Volume per atom and density of crystals that contain tellurium

Calculations with MACE-MPA-0+D3(BJ) in MACE 0.3.16 gave the volume per atom and density of 11 crystals that contain tellurium shown in the table. The column for mean atomic mass is computed from the formula alone.

| crystal | mean atomic mass (u) | volume per atom (Å³) | density (g/cm³) |
|---|---|---|---|
| HgTe (zinc blende) | 164.1 | 35.4 | 7.7 |
| Cd4Hg4Te3Se4S (Imm2) | 123.9 | 31.0 | 6.6 |
| RbAuTe (Pmma) | 136.7 | 36.0 | 6.3 |
| In2Te3 (P6_1) | 122.5 | 34.3 | 5.9 |
| In4Te3S3 (Cm) | 93.8 | 26.4 | 5.9 |
| Zn4CdTe4S (Imm2) | 91.6 | 27.7 | 5.5 |
| AlCuTe2 (I-42d) | 86.4 | 27.1 | 5.3 |
| In8Te2Se3S3 (P3m1) | 94.2 | 30.3 | 5.2 |
| Sn4TeS7 (P3m1) | 68.9 | 23.6 | 4.9 |
| Na4TeSeO6 (P3) | 32.9 | 14.6 | 3.7 |
| Al4TeSe2S (P31m) | 53.2 | 25.3 | 3.5 |

The largest value of density belongs to HgTe (7.7 g/cm³), the smallest to Al4TeSe2S (3.5 g/cm³). A higher mean atomic mass mostly goes with a higher density. In8Te2Se3S3 and Zn4CdTe4S do not follow this tendency. The mean atomic mass of In8Te2Se3S3 is higher (94.2 u vs. 91.6 u), yet its density is lower than that of Zn4CdTe4S (5.2 g/cm³ vs. 5.5 g/cm³). Volume per atom: 30.3 Å³ for In8Te2Se3S3, 27.7 Å³ for Zn4CdTe4S. This difference outweighs the heavier atoms of In8Te2Se3S3, which is therefore the less dense crystal. Mean density: 4.8 g/cm³ for the 4 crystals that contain selenium, 5.9 g/cm³ for the rest.